### Density and volume per atom of crystals of space group P-6m2 that contain silicon

The 10 crystals of space group P-6m2 that contain silicon in the table below were treated with PBE in VASP, and their calculated density and volume per atom are listed. Mean atomic masses were computed from the chemical formulae and do not depend on the calculations.

| crystal | density (g/cm³) | volume per atom (Å³) | mean atomic mass (u) |
|---|---|---|---|
| SiSn2 | 6.211 | 23.66 | 88.5 |
| TaSi2 | 7.988 | 16.43 | 79.0 |
| PtSi4Ge | 6.291 | 16.72 | 63.3 |
| Zr2Si3 | 4.819 | 18.38 | 53.3 |
| SiGe2S | 4.541 | 18.78 | 51.4 |
| Ti5Si | 4.557 | 16.24 | 44.6 |
| CrSiS | 4.179 | 14.85 | 37.4 |
| Si | 2.487 | 18.75 | 28.1 |
| Si3B2C2 | 2.616 | 11.78 | 18.6 |
| SiBN | 2.816 | 10.40 | 17.6 |

- Of the crystals considered, SiSn2 has the largest volume per atom, at 23.66 Å³, whereas SiBN, at 10.40 Å³, has the smallest.
- In general, the volume per atom tends to be larger where the mean atomic mass is higher.
- TaSi2 and SiGe2S depart from this pattern: with 79.0 u against 51.4 u, TaSi2 has the higher mean atomic mass, yet its volume per atom of 16.43 Å³ is smaller than the 18.78 Å³ found for SiGe2S.